## Formation energy, Young's modulus and mean nearest-neighbour distance for a set of crystals that contain niobium

The table lists the formation energy, Young's modulus and mean nearest-neighbour distance of 13 crystals that contain niobium. All values were calculated with PET-OMat-S in UPET.

| crystal | formation energy (eV/atom) | Young's modulus (GPa) | mean nearest-neighbour distance (Å) |
|---|---|---|---|
| TiNbCo8W2 (P3m1) | -0.10 | 254.51 | 2.46 |
| NbCr3C4 (C2/m) | 0.02 | 303.26 | 2.00 |
| NbMnSn2 (P2_1) | 0.06 | 62.50 | 2.76 |
| TaNbAl4Co6 (Pmm2) | -0.42 | 191.84 | 2.54 |
| ZrNbB4 (Immm) | -0.86 | 508.01 | 2.04 |
| NbV2W (Heusler) | 0.00 | 68.05 | 2.71 |
| TaNb2W3 (C2/m) | -0.05 | 182.26 | 2.77 |
| Nb2Mo3 (C2/m) | -0.07 | 195.20 | 2.76 |
| HfNb4C5 (R-3m) | -0.63 | 405.22 | 2.26 |
| Nb2V3WC3 (R3) | -0.42 | 255.04 | 2.08 |
| Nb3Si (Pm-3n) | -0.35 | 156.67 | 2.64 |
| HfTa4NbC6 (Cmmm) | -0.69 | 447.51 | 2.24 |
| NbAl5 (R-3c) | -0.23 | 173.75 | 2.77 |

Crystals with a higher Young's modulus mostly have a lower formation energy. Compare NbCr3C4 and Nb3Si. NbCr3C4 has a higher Young's modulus, 303.26 GPa against 156.67 GPa. Yet its formation energy is higher, 0.02 eV/atom against -0.35 eV/atom. The formation energy is highest for NbMnSn2 (0.06 eV/atom) and lowest for ZrNbB4 (-0.86 eV/atom).